Computed work function and maximum atomic spin moment for a set of films with (11-20) faces that contain platinum

This table contains 11 films with (11-20) faces that contain platinum. For each, the work function and maximum atomic spin moment were calculated with PBE in VASP.

<table>
<tr><th>crystal</th><th>crystal structure</th><th>film</th><th>work function (eV)</th><th>max. spin moment of an atom (μB)</th></tr>
<tr><td>FeCo2Pt3(11-20)</td><td>–</td><td>8 Å, Fe at the surface</td><td>4.74</td><td>3.15</td></tr>
<tr><td>FeNi4Pt2(11-20)</td><td>R-3m</td><td>4.0 Å</td><td>4.75</td><td>3.08</td></tr>
<tr><td>FeNiPt(11-20)</td><td>P3m1</td><td>4.0 Å</td><td>4.70</td><td>3.00</td></tr>
<tr><td>FeNi2Pt(11-20)</td><td>P-6m2</td><td>5.3 Å</td><td>4.64</td><td>2.99</td></tr>
<tr><td>Co2Cu5Pt7(11-20)</td><td>–</td><td>10 Å, Co at the surface</td><td>4.67</td><td>2.06</td></tr>
<tr><td>CoPt(11-20)</td><td>R-3m</td><td>5.4 Å</td><td>4.86</td><td>2.02</td></tr>
<tr><td>CoNiPt(11-20)</td><td>P3m1</td><td>6.6 Å</td><td>4.74</td><td>2.00</td></tr>
<tr><td>Co2NiPt3(11-20)</td><td>–</td><td>8 Å, Ni at the surface</td><td>4.89</td><td>1.95</td></tr>
<tr><td>Co2Pt3Ir(11-20)</td><td>–</td><td>8 Å, Ir at the surface</td><td>5.14</td><td>1.95</td></tr>
<tr><td>NiPt(11-20)</td><td>WC type</td><td>9.5 Å</td><td>4.94</td><td>0.87</td></tr>
<tr><td>Ni2Cu5Pt7(11-20)</td><td>–</td><td>10 Å, Ni at the surface</td><td>4.89</td><td>0.77</td></tr>
</table>

- As a tendency, the crystals with the larger work functions have the smaller maximum atomic spin moments.
- Compared with FeNi2Pt(11-20), FeCo2Pt3(11-20) has a larger work function (4.74 eV against 4.64 eV) but a maximum atomic spin moment that is larger (3.15 μB against 2.99 μB). This pair runs against the tendency.
- The comparison of FeNi4Pt2(11-20) with Co2Cu5Pt7(11-20) gives a further exception. Although the work function of FeNi4Pt2(11-20) is larger (4.75 eV against 4.67 eV), its maximum atomic spin moment is larger than that of Co2Cu5Pt7(11-20) (3.08 μB against 2.06 μB).
- A similar work function does not imply a similar maximum atomic spin moment: FeNi4Pt2(11-20) has 4.75 eV and 3.08 μB, CoNiPt(11-20) has 4.74 eV and 2.00 μB.
- FeCo2Pt3(11-20) shows the largest maximum atomic spin moment in the table, 3.15 μB. The smallest maximum atomic spin moment, 0.77 μB, belongs to Ni2Cu5Pt7(11-20).
- Averaged over the 4 crystals that contain iron, the maximum atomic spin moment is 3.06 μB. For the remaining crystals it is 1.66 μB.